# Table of estimated Vickers hardness, Poisson's ratio, transverse speed of sound and formation energy for crystals of space group Cm that contain antimony

The values below are calculated, not measured. They give the estimated Vickers hardness, Poisson's ratio, transverse speed of sound and formation energy of 9 crystals of space group Cm that contain antimony, from PET-OMAD-S runs in UPET 0.3.1. Keep in mind that these calculations do not show whether every crystal can be made. Some exist only on paper.

```
crystal        estimated Vickers hardness (GPa)  Poisson's ratio  transverse speed of sound (km/s)  formation energy (eV/atom)
Al6SbAs4P                                     5            0.272                              3.13                      −0.385
Al2GaSbAs2                                    5            0.258                              2.79                      −0.279
Al7Sb4As3                                     5            0.267                              2.76                      −0.231
Al2GaIn2SbAs4                                 4            0.284                              2.41                      −0.247
Ga2In2SbAs3                                   4            0.289                              2.17                      −0.185
Ga2In4Sb3As3                                  4            0.294                              2.04                      −0.128
AlGaIn3Sb5                                    3            0.286                              2.05                      −0.086
In3SbAs2                                      3            0.297                              2.01                      −0.139
In4Sb3P                                       3            0.314                              1.87                      −0.072
```

- Of all crystals here, In4Sb3P has the highest formation energy. Its value is −0.072 eV/atom. The lowest formation energy belongs to Al6SbAs4P, with −0.385 eV/atom.
- Crystals with a higher formation energy mostly have a lower transverse speed of sound. There are exceptions.
- Among the departures from this tendency is AlGaIn3Sb5. Its formation energy of −0.086 eV/atom exceeds the −0.139 eV/atom of In3SbAs2, whereas its transverse speed of sound (2.05 km/s) is higher than the 2.01 km/s found for In3SbAs2.
- Of the crystals here, 6 contain indium. For them the mean formation energy is −0.143 eV/atom, against −0.298 eV/atom for the others.